### A table of maximum gap near the Fermi level and defect formation energy for sulfur vacancies

The maximum gap near the Fermi level and defect formation energy in this table came from r2SCAN calculations run in VASP, one for each of the 10 sulfur vacancies.

| crystal | crystal structure | defect | max. gap near the Fermi level (eV) | defect formation energy (eV) |
|---|---|---|---|---|
| HfTiS4 | Pc | S vacancy (site 1 of 4), cell of 23 atoms | 0.6 | 2.354 |
| Hf3SnSe2S6 | – | S vacancy (next to 2 Hf and 1 Sn), sheet, cell of 35 atoms | 0.7 | 1.730 |
| Zn3Hg2S5 | R3m | S vacancy (site 3 of 5), cell of 29 atoms | 0.9 | 4.083 |
| Rb2MnS2 | Ibam | S vacancy, cell of 29 atoms | 0.9 | 4.501 |
| Au2SnS3 | Cc | S vacancy (site 1 of 3), cell of 35 atoms | 1.1 | 1.293 |
| GaInS2 | – | S vacancy (next to 3 In), sheet, cell of 35 atoms | 1.5 | 2.058 |
| Cd3Se2S | Cm | S vacancy (site 1 of 2), cell of 35 atoms | 1.7 | 3.033 |
| BaS2 | C2/c | S vacancy, cell of 23 atoms | 1.9 | 0.959 |
| Zn4SeS3 | P-43m | S vacancy, cell of 31 atoms | 2.1 | 4.218 |
| Zn2CdS3 | I-4m2 | S vacancy (next to 4 Zn), cell of 29 atoms | 2.2 | 4.148 |

The S vacancy in Zn2CdS3 stood out with the largest maximum gap near the Fermi level of the set, 2.2 eV, and the S vacancy in HfTiS4 with the smallest maximum gap near the Fermi level, 0.6 eV. We looked for a link between defect formation energy and maximum gap near the Fermi level and, for these crystals, did not find a clear one. Among the 3 crystals that contain zinc, the average maximum gap near the Fermi level was 1.7 eV, against 1.2 eV among all the others. For the defects, we used neutral charge states and energies relative to the pure elements, with which atoms were exchanged.